We start with 9 crystals that contain cadmium. Their Debye temperature and shear modulus were calculated with PBEsol in VASP, and the table shows the results.

| crystal | structure | elastic Debye temperature (K) | shear modulus (GPa) |
|---|---|---|---|
| Mg2Cd2TeSe3 | P3m1 | 189 | 14 |
| Cd2Sb2O7 | Fd-3m | 500 | 86 |
| Mg3Zn2CdS6 | C2 | 311 | 22 |
| ZnCd2Se3 | P3m1 | 203 | 18 |
| Mg2Cd2HgTe5 | R3m | 160 | 13 |
| Li2CdSiS4 | I-42m | 310 | 19 |
| CdPt3 | Cu3Au type | 249 | 64 |
| Mg2ZnCdS2O2 | Pm | 320 | 24 |
| BeCd2Se3 | Cc | 238 | 23 |

The shear modulus ranges from 13 GPa for Mg2Cd2HgTe5 up to 86 GPa for Cd2Sb2O7. Crystals with a higher shear modulus tend to have a higher Debye temperature as well, although the trend is not strict. Look at CdPt3 and Mg3Zn2CdS6 to see that the rule is not strict: CdPt3 has a higher shear modulus (64 GPa against 22 GPa), but a lower Debye temperature (249 K against 311 K). It helps to split the table in two. Of the crystals, 4 contain magnesium, and their mean shear modulus is 18 GPa, whereas the other crystals have a mean of 42 GPa.